I ran revPBE calculations in SIESTA for 10 crystals of space group Cmcm and collected their density, volume per atom and band gap in the table below.

```
crystal	density (g/cm³)	volume per atom (Å³)	band gap (eV)
YRe2SiC	10.480	15.89	0.00
Na2ZnGe	3.114	24.53	0.00
ZrCu	7.172	17.92	0.00
YRe2GeC	10.931	16.59	0.00
CaTi2O4	4.249	11.16	0.00
MgTi2O4	4.277	10.21	0.00
InCd2N	6.888	21.31	0.00
V3N5	4.257	10.87	0.00
Nb3N5	5.492	13.18	0.76
Ta3N5	9.701	13.11	1.25
```

Within this table, the density does not follow the band gap in either direction. In V3N5 4.257 g/cm³, Nb3N5 5.492 g/cm³, Ta3N5 9.701 g/cm³, where a single element is replaced by the next one down its group each time, the density increases throughout. YRe2GeC has the highest density in the table, at 10.931 g/cm³, and Na2ZnGe the lowest density, at 3.114 g/cm³.